Crystals of three elements: mean nearest-neighbour distance and formation energy

For each of 10 crystals of three elements the table gives mean nearest-neighbour distance and formation energy from r2SCAN calculations run in VASP.

| crystal | structure | mean nearest-neighbour distance (Å) | formation energy (eV/atom) |
|---|---|---|---|
| ZnPb4Te5 | C2/m | 3.01 | -0.424 |
| WSiGe | C2/m | 2.61 | -0.075 |
| BaMnO3 | P6_3/mmc | 2.10 | -2.624 |
| ZrV6N7 | R-3 | 1.95 | -1.277 |
| HgPb4Te5 | C2/m | 3.16 | -0.396 |
| ReMo2O9 | P-3m1 | 1.88 | -1.921 |
| TaRuAs | half-Heusler | 2.57 | -0.520 |
| NiPd2Sn4 | Cm | 2.69 | -0.334 |
| BaHfN2 | P4/nmm | 2.23 | -1.651 |
| Na2HgO2 | I4/mmm | 2.12 | -1.224 |

In this table, a higher formation energy usually comes with a larger mean nearest-neighbour distance. Not every pair fits. Although the formation energy of WSiGe is higher than that of ZnPb4Te5 (-0.075 eV/atom, -0.424 eV/atom), its mean nearest-neighbour distance, 2.61 Å, is smaller than the 3.01 Å of ZnPb4Te5.

If the table is split, the 3 crystals that contain oxygen come to a mean formation energy of -1.923 eV/atom, the rest to -0.668 eV/atom. WSiGe has the highest formation energy in the table (-0.075 eV/atom), and BaMnO3 has the lowest formation energy (-2.624 eV/atom).